Listed here are the volume per atom, density and formation energy of 13 crystals of four elements, as obtained from SevenNet-0 calculations run in SevenNet. Unlike the other columns, the mean atomic mass is taken from the formula, not from the calculations.

| crystal | structure | mean atomic mass (u) | volume per atom (Å³) | density (g/cm³) | formation energy (eV/atom) |
|---|---|---|---|---|---|
| Li4H3BrO3 | P2_1/m | 14 | 12.468 | 1.921 | −1.621 |
| Li6BrClO2 | P4/mmm | 19 | 12.337 | 2.544 | −1.784 |
| Al4SbPN2 | P3m1 | 36 | 15.884 | 3.772 | −0.574 |
| CsRbGe2Br6 | P4/mmm | 84 | 34.411 | 4.068 | −1.209 |
| KScNb2O6 | Amm2 | 37 | 13.447 | 4.518 | −2.534 |
| AlIn2SbP2 | I4mm | 73 | 23.849 | 5.110 | −0.070 |
| Ba2CaZr3O9 | P-3m1 | 49 | 15.082 | 5.376 | −3.208 |
| ZrHfSi2O8 | Pmmm | 38 | 10.699 | 5.870 | −2.757 |
| Y2AgAuO4 | P-6m2 | 68 | 17.077 | 6.644 | −2.276 |
| Ba2ScTaO6 | Amm2 | 60 | 14.516 | 6.824 | −3.184 |
| CoNi3Si2Ge2 | Pm | 55 | 12.727 | 7.118 | −0.403 |
| K4AuPd3Pb4 | C222 | 125 | 27.223 | 7.632 | −0.224 |
| Co6PdPtSi8 | R3 | 55 | 11.844 | 7.709 | −0.552 |

No crystal in the table exceeds the volume per atom of CsRbGe2Br6, which is 34.411 Å³, and none falls below that of ZrHfSi2O8, which is 10.699 Å³. There is a tendency for the volume per atom to be larger when the mean atomic mass is higher. Compare Co6PdPtSi8 with Al4SbPN2. The mean atomic mass of Co6PdPtSi8 is higher (55 u against 36 u), while its volume per atom is smaller (11.844 Å³ against 15.884 Å³), contrary to the tendency. Averaged over the 7 crystals that contain oxygen, the volume per atom is 13.661 Å³. The remaining crystals give a mean of 20.990 Å³.